# Crystals that contain antimony: minimum direct gaps

I calculated the minimum direct gaps of 16 crystals that contain antimony with revTPSS in VASP, and the table below lists the results. All geometries come from an earlier relaxation with r2SCAN. I took the mean atomic mass from the formula, not from the calculations.

| crystal | minimum direct gap (eV) | mean atomic mass (u) |
|---|---|---|
| TaBi2SbO8 (P2/c) | 2.8 | 70.7 |
| B3SbAs2 (P3m1) | 1.5 | 50.7 |
| Nb2VSbO10 (Pm) | 1.3 | 37.0 |
| Na3SbSe4 (I-43m) | 1.3 | 63.3 |
| Al5SbAs3P (R3m) | 1.0 | 51.2 |
| Al4SbAsP2 (R3m) | 0.9 | 45.8 |
| FeSbO2F2 (C2/c) | 0.9 | 41.3 |
| CsSb (P2_12_12_1) | 0.7 | 127.3 |
| Al3Ga2InSb6 (Pm) | 0.6 | 88.8 |
| Ge2BiSbS5 (Cm) | 0.5 | 70.7 |
| AlGa4Sb5 (Imm2) | 0.4 | 91.5 |
| AlGa2Sb2As (Imm2) | 0.3 | 80.8 |
| AlInSbP (R3m) | 0.3 | 73.6 |
| Ge2Sb2Se5 (Cm) | 0.3 | 87.1 |
| AlIn2Sb2As (Imm2) | 0.2 | 95.8 |
| Ge2Sb2Te5 (Cm) | 0.2 | 114.1 |

The 3 crystals that contain oxygen have a mean minimum direct gap of 1.7 eV, the others one of 0.6 eV. Where the mean atomic mass is higher, the minimum direct gap is usually smaller. The rule is not strict. One exception is TaBi2SbO8: its mean atomic mass is higher than that of FeSbO2F2 (70.7 u against 41.3 u), yet its minimum direct gap is larger (2.8 eV against 0.9 eV).